For 10 crystals that contain oxygen I give here the effective electron masses. The values come from my own calculations with r2SCAN+rVV10, run in VASP. Before these calculations I relaxed the crystal structures with a different method, PBE+D3(BJ). Unlike the other columns, the mean atomic mass comes from the formula and not from any calculation.

| crystal | structure | mean atomic mass (u) | electron mass (mₑ) |
|---|---|---|---|
| Tl2O | R-3m | 141.6 | 0.2 |
| In2BrClO2 | Pmm2 | 62.8 | 0.3 |
| CdSnO2 | P4mm | 65.8 | 0.4 |
| Li2H2SeO | Pm | 18.5 | 0.4 |
| MgSn3O4 | Pmm2 | 55.6 | 0.4 |
| ZnSnO2 | P4mm | 54.0 | 0.5 |
| KNbSb2O6 | P4mm | 47.2 | 0.6 |
| NaNbSb2O6 | P4mm | 45.5 | 0.6 |
| TaVMo2O11 | R3m | 40.0 | 0.9 |
| TaVW2O11 | R3m | 51.7 | 0.9 |

I see a general tendency for the mean atomic mass to be lower in crystals whose effective electron mass is larger. TaVW2O11 has a larger effective electron mass than Li2H2SeO (0.9 mₑ against 0.4 mₑ), yet its mean atomic mass is higher: 51.7 u against 18.5 u.